## Results for films that contain oxygen: minimum direct gap, electron affinity and ionisation energy

For 13 films that contain oxygen, the minimum direct gap, electron affinity and ionisation energy given here were obtained from calculations with PBEsol, performed in GPAW 26.7.0. The crystal structures used in these calculations had previously been relaxed with HSE06.

| crystal | crystal structure | film | minimum direct gap (eV) | electron affinity (eV) | ionisation energy (eV) |
|---|---|---|---|---|---|
| TiO2(101) | I4_1/amd | 7.0 Å | 3.1 | 4.92 | 7.669 |
| TaGaO4(010) | P2/c | 11.2 Å | 3.0 | 4.50 | 7.506 |
| NbAlO4(010) | P2_12_12 | 9.9 Å | 2.2 | 4.38 | 6.571 |
| ZrGe2O6(10-11) | P-31m | 12.4 Å | 3.1 | 4.10 | 7.127 |
| GaHO2(010) | Pnma | 7.4 Å | 2.6 | 4.07 | 6.664 |
| ScVO4(101) | I4_1/a | 13.2 Å | 2.6 | 4.00 | 6.561 |
| SrTa2O6(11-20) | P-31m | 7.9 Å | 4.1 | 3.38 | 7.489 |
| HfGeO4(101) | I4_1/a | 13.2 Å | 3.5 | 2.80 | 6.221 |
| TeO2(100) | P4_12_12 | 7.3 Å | 3.0 | 2.38 | 5.354 |
| HfO2(110) | P2_1/c | 10.8 Å | 3.9 | 2.14 | 6.032 |
| YTaO4(110) | C2/c | 9.5 Å | 3.7 | 1.66 | 5.355 |
| Li2O(311) | antifluorite | 9.7 Å | 3.1 | 1.27 | 4.157 |
| BeO(101) | P4_2/mnm | 4.6 Å | 5.8 | 1.13 | 6.958 |

The values of the electron affinity span the interval between 1.13 eV, found for BeO(101), and 4.92 eV, found for TiO2(101). Crystals with a higher ionisation energy generally have a larger electron affinity as well, although the relation is not strict. SrTa2O6(11-20) and NbAlO4(010) do not follow the tendency. The ionisation energy is 7.489 eV for SrTa2O6(11-20) and 6.571 eV for NbAlO4(010), so higher for SrTa2O6(11-20), while the electron affinity of SrTa2O6(11-20) (3.38 eV) is smaller than that of NbAlO4(010) (4.38 eV).